### Elastic constant C12, elastic constant C33, elastic constant C44 and Young's modulus of crystals that contain niobium

The table holds calculated elastic constant C12, elastic constant C33, elastic constant C44 and Young's modulus. It covers 8 crystals that contain niobium. The calculations used MACE-MPA-0 in MACE.

| crystal | structure | C12 (GPa) | C33 (GPa) | C44 (GPa) | Young's modulus (GPa) |
|---|---|---|---|---|---|
| Zr3NbO8 | I4/mmm | 96.9 | 520.8 | 45.8 | 238 |
| TaNb2VC4 | R3m | 185.1 | 508.3 | 217.2 | 469 |
| Ta3NbO8 | P4/mmm | 324.2 | 489.7 | 31.7 | 174 |
| NbWSiC | P4/mmm | 259.8 | 362.4 | 36.6 | 211 |
| Ti4NbRu5 | P4/m | 176.7 | 352.4 | 75.2 | 218 |
| NbSnPb2O6 | P4/mmm | 110.6 | 237.7 | 47.4 | 148 |
| NbCrSiC | P4/mmm | 226.4 | 169.5 | 9.0 | 142 |
| ZrNbPb2O6 | I4mm | 96.5 | 114.7 | 16.1 | 77 |

Of all entries, TaNb2VC4 has the highest Young's modulus: 469 GPa. At the other end is ZrNbPb2O6, with 77 GPa. There is a positive tendency. Where the Young's modulus is higher, the elastic constant C33 is mostly higher too. An exception: Ti4NbRu5 has a higher Young's modulus than Ta3NbO8 (218 GPa against 174 GPa). Its elastic constant C33 is lower all the same (352.4 GPa against 489.7 GPa). Split the table. The 3 crystals that contain carbon average 274 GPa in Young's modulus. The others average 171 GPa.